Crystals of three elements: formation energy and mean nearest-neighbour distance

In this section we turn to 19 crystals of three elements, whose formation energy and mean nearest-neighbour distance were calculated with PET-OMat-S using UPET and are set out in the table below. The mean atomic mass is listed alongside the calculated values, although it follows simply from the composition given by the formula.

| crystal | formation energy (eV/atom) | mean nearest-neighbour distance (Å) | mean atomic mass (u) |
|---|---|---|---|
| Si5Ge6Sn (Pmm2) | 0.048 | 2.44 | 57.9 |
| Ga2AsP (Pm) | −0.367 | 2.42 | 61.3 |
| Ni3OsB4 (Pm) | −0.187 | 1.98 | 51.2 |
| TiGa2Ag (I-4m2) | −0.154 | 2.75 | 73.8 |
| HfCo2Pt2 (I4/mmm) | −0.378 | 2.57 | 137.3 |
| MnFe3Co2 (Cmmm) | 0.013 | 2.45 | 56.7 |
| AgPd2Sn (P-6m2) | −0.195 | 2.72 | 109.9 |
| Zn2SeS (I-42d) | −0.760 | 2.40 | 60.4 |
| In8Sb5As3 (Pm) | −0.146 | 2.75 | 109.5 |
| Al5InN6 (P3m1) | −1.148 | 1.92 | 27.8 |
| TaSi3C4 (P3m1) | −0.068 | 1.93 | 39.2 |
| ZrTiC2 (P-3m1) | −0.836 | 2.26 | 40.8 |
| Rb3Ag3As2 (R-3m) | −0.340 | 2.97 | 91.2 |
| MnAlAu2 (Heusler) | −0.276 | 2.76 | 119.0 |
| Zn2AlPt3 (P4/mmm) | −0.725 | 2.66 | 123.8 |
| Al2InNi (P2/m) | 0.003 | 2.64 | 56.9 |
| Co2NiAg (P4/mmm) | 0.327 | 2.57 | 71.1 |
| CoRuSi2 (P4mm) | −0.434 | 2.34 | 54.0 |
| Fe2Ni3Pt3 (Pmmm) | −0.191 | 2.59 | 109.1 |

A tendency can be seen between the two properties, in that a larger mean nearest-neighbour distance usually comes with a higher mean atomic mass. The tendency does not hold everywhere. Compared with HfCo2Pt2, TiGa2Ag has the larger mean nearest-neighbour distance (2.75 Å against 2.57 Å) but a mean atomic mass that is lower, 73.8 u against 137.3 u.

The largest mean nearest-neighbour distance in the table belongs to Rb3Ag3As2 and the smallest to Al5InN6, the two values being 2.97 Å and 1.92 Å. A similar mean nearest-neighbour distance does not imply a similar mean atomic mass, as Zn2AlPt3 and Al2InNi show: their mean nearest-neighbour distances of 2.66 Å and 2.64 Å nearly coincide, while their mean atomic masses are 123.8 u and 56.9 u.